Here are mean nearest-neighbour distance and surface energy for 19 films that contain niobium. Every value was calculated with MACE-MPA-0, using MACE.

```
crystal	crystal structure	film	mean nearest-neighbour distance (Å)	surface energy (J/m²)
Nb2Cu3O8(001)	P-1	5.8 Å	1.85	0.41
TaNbO5(010)	P2_1/m	7.7 Å	1.88	0.60
NbGaO4(110)	C2/m	10.8 Å	1.89	0.65
Li2NbSbO6(11-20)	R-3	5.2 Å	1.93	0.78
YNbO4(001)	P2/c	7.9 Å	1.97	0.82
NbInO4(001)	P2/c	5.2 Å	1.94	0.96
TaNbGa6(110)	Cmme	11.5 Å	2.64	1.17
MgNb2S4(100)	Pnnm	8.6 Å	2.46	1.22
HfNbO4(010)	Pmmn	5.4 Å	2.10	1.35
ScNbCo2Sb2(11-20)	R3m	4.2 Å	2.44	1.40
ZrNb2CN2(010)	Immm	6.7 Å	2.19	1.43
NbZn2Fe(110)	P4/mmm	3.9 Å	2.54	1.47
NbAs(110)	I4_1md	7.3 Å	2.55	1.70
TaNbC2(110)	P4/mmm	8.9 Å	2.17	1.74
HfNbC2(110)	P4/mmm	9.1 Å	2.23	1.83
Nb2CrFe(110)	P4/mmm	8.6 Å	2.60	2.10
NbMo2(10-10)	P-3m1	3.9 Å	2.47	2.68
Nb3Mo4(001)	C2/m	14.2 Å	2.73	2.82
TaNbC(11-20)	P3m1	6.2 Å	2.11	2.90
```

The largest mean nearest-neighbour distance in the table belongs to Nb3Mo4(001) at 2.73 Å, and the smallest to Nb2Cu3O8(001) at 1.85 Å. There is a tendency for surface energy and mean nearest-neighbour distance to rise together: where the surface energy is higher, the mean nearest-neighbour distance is usually larger too. Against the tendency, TaNbC(11-20) and TaNbGa6(110) stand the other way round in mean nearest-neighbour distance: TaNbC(11-20) has the higher surface energy (2.90 J/m² vs. 1.17 J/m²), but a mean nearest-neighbour distance of 2.11 Å, which is smaller than 2.64 Å.